Crystals of space group P31m: bulk modulus, mean nearest-neighbour distance, effective electron mass and shear modulus

The table below lists the bulk modulus, mean nearest-neighbour distance, effective electron mass and shear modulus of 11 crystals of space group P31m, calculated with PBEsol in VASP.

```
crystal        bulk modulus (GPa)  mean nearest-neighbour distance (Å)  electron mass (mₑ)  shear modulus (GPa)
Al2GaB3N6                     250                                 1.64                0.71                142.0
Ge5SnC6                       176                                 1.99                0.34                138.9
B6Sb5P                        115                                 2.13                0.30                 96.3
ScAl2In3N6                    157                                 1.98                0.19                 64.5
Mg3SiGe2N6                    145                                 1.82                0.18                 75.2
Mg3ZnCd2Se3S3                  56                                 2.44                0.15                 17.6
Al6As5N                        85                                 2.22                0.13                 43.0
Al3Ga3SbAs3P2                  72                                 2.42                0.12                 40.5
Mg3Zn3Te5Se                    43                                 2.61                0.11                 15.8
Zn6Se5S                        67                                 2.39                0.11                 28.7
Al3In3SbAs3P2                  64                                 2.49                0.07                 31.4
```

Of the crystals in the table, Al2GaB3N6 has the largest effective electron mass (0.71 mₑ) and Al3In3SbAs3P2 the smallest (0.07 mₑ). On the whole, the effective electron mass is larger where the shear modulus is higher. Compared with Mg3ZnCd2Se3S3, Al3Ga3SbAs3P2 has the higher shear modulus (40.5 GPa against 17.6 GPa) and nevertheless the smaller effective electron mass (0.12 mₑ against 0.15 mₑ), contrary to the tendency.